**Results for crystals with the wurtzite structure: minimum direct gaps**

This table gives the minimum direct gaps of 16 crystals with the wurtzite structure as calculated with G0W0@PBE in VASP 6.6.1. Structural relaxation was not part of these runs. It had been done before, with PBE. The mean atomic mass is given for reference and is obtained from the formula alone.

```
crystal  mean atomic mass (u)  minimum direct gap (eV)
GaP                     50.35                      2.0
BAs                     42.87                      2.8
BSb                     66.28                      1.8
BeS                     20.54                      6.6
SiSn                    73.40                      0.5
MgTe                    75.95                      3.6
BeSe                    43.99                      5.2
LiI                     66.92                      6.4
AlP                     28.98                      3.3
ZnTe                    96.49                      1.9
CdSe                    95.69                      1.1
BeO                     12.51                     10.1
CuCl                    49.50                      1.5
ZnS                     48.72                      3.2
BN                      12.41                     10.2
BP                      20.89                      3.6
```

Crystals with a larger minimum direct gap tend to have a lower mean atomic mass. The tendency does not hold for LiI compared with BAs. With 6.4 eV its minimum direct gap is larger than the 2.8 eV of BAs, while its mean atomic mass of 66.92 u is higher than 42.87 u. The largest minimum direct gap in this set belongs to BN (10.2 eV) and the smallest to SiSn (0.5 eV). A mean minimum direct gap of 7.3 eV is found for the 3 crystals that contain beryllium, compared with 3.2 eV for all others.